## Maximum atomic spin moment and formation energy of crystals that contain carbon, computed values

Listed here are 17 crystals that contain carbon together with their maximum atomic spin moment and formation energy, which were computed with PBEsol using SIESTA. The column of mean atomic masses is taken from the formulas and does not come from the calculations.

```
crystal    structure  max. spin moment of an atom (μB)  formation energy (eV/atom)  mean atomic mass (u)
FeCN2           Cmcm                             3.142                        0.06                 23.97
NiCN2           Cmcm                             1.001                        0.12                 24.68
TiCr4C5         R-3m                             1.299                       -0.15                 31.59
NbCr4C5         R-3m                             1.365                       -0.04                 36.09
TiSi2SnC2       P3m1                             0.579                        0.36                 41.13
Mn6ZnAlC2     P4/mmm                             2.314                       -0.16                 44.60
Mn6ZnGaC2     P4/mmm                             2.284                       -0.12                 48.88
Mn6ZnGeC2     P4/mmm                             2.185                       -0.12                 49.17
Mn6ZnAgC2     P4/mmm                             2.841                        0.01                 52.69
Mn6ZnAgCN       P4mm                             3.162                       -0.14                 52.89
Mn6ZnAgCN     P4/mmm                             3.211                       -0.14                 52.89
NbMnC           Pnc2                             1.674                       -0.23                 53.29
Mn6ZnInC2     P4/mmm                             1.928                       -0.05                 53.39
YMn2GeC         Cmcm                             1.442                       -0.47                 56.68
HfCrC2        P4/mmm                             1.782                       -0.26                 63.63
VWCN           I-4m2                             0.490                       -0.52                 65.20
Hf2MoC3       P6_3mc                             0.198                       -0.08                 81.49
```

The values give no clear sign that the mean atomic mass depends on the maximum atomic spin moment here. At one end of the range stands Mn6ZnAgCN (P4/mmm), whose maximum atomic spin moment of 3.211 μB is the largest in the table, and at the other end Hf2MoC3, with 0.198 μB. In the series Mn6ZnAlC2 2.314 μB, Mn6ZnGaC2 2.284 μB, Mn6ZnInC2 1.928 μB, each step down the group brings a decrease in the maximum atomic spin moment. Although the maximum atomic spin moment of FeCN2 (3.142 μB) is almost equal to that of Mn6ZnAgCN (P4mm) (3.162 μB), their mean atomic masses differ markedly, at 23.97 u and 52.89 u.